# Crystals that contain oxygen and their calculated maximum zone-centre phonon frequency without LO shift, minimum optical phonon frequency and band gap

Calculated maximum zone-centre phonon frequency without LO shift, minimum optical phonon frequency and band gap for 7 crystals that contain oxygen are given in the table. The calculations used vdW-DF as implemented in SIESTA.

```
crystal           structure  max. phonon at Γ, no LO shift (cm⁻¹)  min. optical phonon at Γ (cm⁻¹)  band gap (eV)
TiO2               P4_2/mnm                                 763.2                           -130.5          1.754
HfO2               I4_1/amd                                 637.5                            105.9          4.386
SrTiO3     cubic perovskite                                 493.8                           -172.3          1.793
NaReO4             I4_1/amd                                 961.0                            -57.5          3.808
W3MoO12                Pmmm                                 986.2                           -389.7          0.274
Ca2ZrO4              I4/mmm                                 615.3                           -118.9          3.089
Li2TaNbO6               R-3                                 850.6                           -139.2          2.634
```

At the upper end of the band gap values is HfO2 with 4.386 eV. At the lower end is W3MoO12 with 0.274 eV. The band gap and the minimum optical phonon frequency broadly rise together. Crystals with a larger band gap mostly also have a higher minimum optical phonon frequency. An exception is SrTiO3: its band gap (1.793 eV) is larger than that of TiO2 (1.754 eV), yet its minimum optical phonon frequency (-172.3 cm⁻¹) is lower than that of TiO2 (-130.5 cm⁻¹). Any negative entry among the phonon frequencies represents an imaginary mode. Its presence means that this form of the structure is not stable.